Crystals of three elements: density of states near the Fermi level and maximum atomic spin moment

This table covers 9 crystals of three elements. For each of them it gives the density of states near the Fermi level and maximum atomic spin moment. The values come from LDA calculations run in SIESTA 5.4.2. The calculations used structures relaxed earlier with PBEsol.

```
crystal            DOS within 0.2 eV of the Fermi level (states/eV per atom)  max. spin moment of an atom (μB)
TiNbO4 (I-4m2)                                                           0.6                             0.268
Co5Si3Ge2 (C2/m)                                                         0.7                             0.408
Fe5Co4Pt (P4/mmm)                                                        0.8                             2.800
Al3CoCu3 (R3m)                                                           0.5                             0.427
Co2NiPt (P4/mmm)                                                         1.1                             1.690
CsMn2P2 (I4/mmm)                                                         0.7                             1.662
KTiSe2 (R3m)                                                             0.6                             0.738
FeCoB2 (Pmn2_1)                                                          0.7                             1.024
MnFe2Ni5 (Pmmm)                                                          1.1                             2.542
```

The maximum atomic spin moment and the density of states near the Fermi level tend to rise together. This holds for most, though not necessarily all, entries. KTiSe2 does not fit this pattern when set beside Co5Si3Ge2. Its maximum atomic spin moment is larger, 0.738 μB against 0.408 μB. Its density of states near the Fermi level is lower, 0.6 states/eV per atom against 0.7 states/eV per atom.